The minimum direct gaps were calculated for 11 crystals that contain bismuth. The method is PBE. The program is VASP 6.6.1. The crystal structures were relaxed beforehand with a different method, PBEsol. The calculations do not give the mean atomic mass. The formula does.

```
crystal    structure  mean atomic mass (u)  minimum direct gap (eV)
LiCr4BiO8      I-4m2                    39                    1.391
Bi2O3           Pccn                    93                    2.280
BaBiBrO2        I4mm                    92                    2.338
ScBiO3           R32                    60                    2.319
TlBiCl4         Cmmm                    93                    1.624
TaBiO4        I4_1/a                    76                    3.517
Nb2AuBiO6       Pmm2                    69                    0.866
TaBiO4      I4_1/amd                    76                    3.389
Li2BiSbO6         R3                    44                    1.961
AgBiTeSe         R3m                   131                    0.916
Li7BiO6           R3                    25                    2.337
```

The minimum direct gap is largest for TaBiO4 (I4_1/a) (3.517 eV) and smallest for Nb2AuBiO6 (0.866 eV). In this table, the mean atomic mass does not follow the minimum direct gap in any clear way. BaBiBrO2 and Li7BiO6 are close in minimum direct gap (2.338 eV and 2.337 eV). They are far apart in mean atomic mass (92 u and 25 u).